**Point defects in crystals that contain germanium, calculated distance to the site's neighbours and change in volume per atom**

The following distance to the site's neighbours and change in volume per atom values were obtained from VASP 6.6.1 calculations with LDA. The set comprised 10 point defects in crystals that contain germanium.

| crystal | crystal structure | defect | mean distance to neighbours (Å) | change in volume (%) |
|---|---|---|---|---|
| Si2Ge | P3m1 | P-doped, cell of 36 atoms | 2.32 | -0.82 |
| SiGe4 | C2/m | 25% As | 2.50 | 2.06 |
| Si3Ge2C | I-4m2 | 10% Sb | 2.50 | 1.74 |
| MgGeN2 | Pna2_1 | 12.5% C | 2.03 | 2.16 |
| Ti4Si3Ge | Cmmm | 25% Sc | 2.81 | 4.22 |
| GeFe2O4 | spinel | Sb-doped, cell of 28 atoms | 2.03 | 3.31 |
| Ge2SiN4 | Pm | O-doped, cell of 28 atoms | 1.88 | 1.66 |
| Ge2SnTe2Se | P3m1 | Sb-doped, cell of 24 atoms | 3.05 | 1.24 |
| Si5Ge4Sn3 | P3m1 | As-doped, cell of 36 atoms | 2.49 | 0.20 |
| TaSi3Ge4 | P-43m | 16.7% Al | 2.47 | 0.75 |

The largest distance to the site's neighbours in the table belonged to Sb-doped Ge2SnTe2Se, at 3.05 Å, and the smallest to O-doped Ge2SiN4, at 1.88 Å. Across these crystals, the change in volume per atom gave no useful indication of the distance to the site's neighbours.